Minimum direct gaps of crystals that contain gallium

This entry covers 12 crystals that contain gallium. Their minimum direct gaps were calculated with r2SCANh, using VASP 6.6.1. Before these calculations, each structure had been relaxed with LDA. Unlike the other columns, the mean atomic mass follows directly from the formula. The calculations say nothing about whether these crystals can be made. Some have only been computed.

| crystal | structure | mean atomic mass (u) | minimum direct gap (eV) |
|---|---|---|---|
| AlGaIn2O6 | R3 | 42.2 | 4.07 |
| Ga5InAs3P3 | P3m1 | 65.1 | 1.19 |
| Lu2ScGaO6 | P-6m2 | 56.1 | 4.43 |
| GaInAs2 | P3m1 | 83.6 | 0.78 |
| La2AlGaO6 | P4/mmm | 47.1 | 4.94 |
| ScGaIn2O6 | R3 | 44.0 | 4.26 |
| GaInP2 | P3m1 | 61.6 | 1.85 |
| La2GaInO6 | P4/mmm | 55.8 | 4.16 |
| Ga2O3 | P-3m1 | 37.5 | 3.90 |
| LuGaIn2O6 | R3 | 57.0 | 4.02 |
| GaIn2BiO6 | R3 | 60.4 | 3.58 |
| Ga5InBi3As3 | P3m1 | 109.6 | 0.30 |

The largest minimum direct gap here is 4.94 eV, for La2AlGaO6. The smallest is 0.30 eV, for Ga5InBi3As3. Where the minimum direct gap is larger, the mean atomic mass is mostly lower. Compare Lu2ScGaO6 with Ga2O3. The minimum direct gap of Lu2ScGaO6 is larger, at 4.43 eV versus 3.90 eV. Its mean atomic mass, at 56.1 u versus 37.5 u, is higher all the same. Split the table into the 3 crystals that contain arsenic and the rest. The mean minimum direct gap is 0.76 eV for the first group and 3.91 eV for the second.